Using LDA in GPAW, we computed the Fermi velocity and density of states near the Fermi level of 7 crystals that contain nickel. The table summarizes what came out. Before these calculations, all structures had been relaxed with r2SCAN. The mean atomic mass is listed for reference only. It is taken from the formula and was not calculated.

| crystal | structure | mean Fermi velocity (×10⁵ m/s) | mean atomic mass (u) | DOS within 0.2 eV of the Fermi level (states/eV per atom) |
|---|---|---|---|---|
| NiTe | NiAs type | 5.0 | 93.15 | 0.611 |
| NiSe | NiAs type | 4.4 | 68.83 | 0.629 |
| CoNiPt2 | P3m1 | 3.1 | 126.95 | 1.226 |
| NiRh2 | Immm | 2.7 | 88.17 | 1.703 |
| AlNi | R-3m | 6.4 | 42.84 | 0.395 |
| NiS | NiAs type | 3.6 | 45.38 | 0.645 |
| Ni2AgSn | F-43m | 5.9 | 85.99 | 0.599 |

- Fermi velocity and density of states near the Fermi level put these crystals in exactly opposite orders.
- Of the crystals listed, AlNi has the highest Fermi velocity (6.4 ×10⁵ m/s) and NiRh2 has the lowest Fermi velocity (2.7 ×10⁵ m/s).
- The series NiS 3.6 ×10⁵ m/s, NiSe 4.4 ×10⁵ m/s, NiTe 5.0 ×10⁵ m/s replaces a single element by the next one down its group, and each replacement raises the Fermi velocity.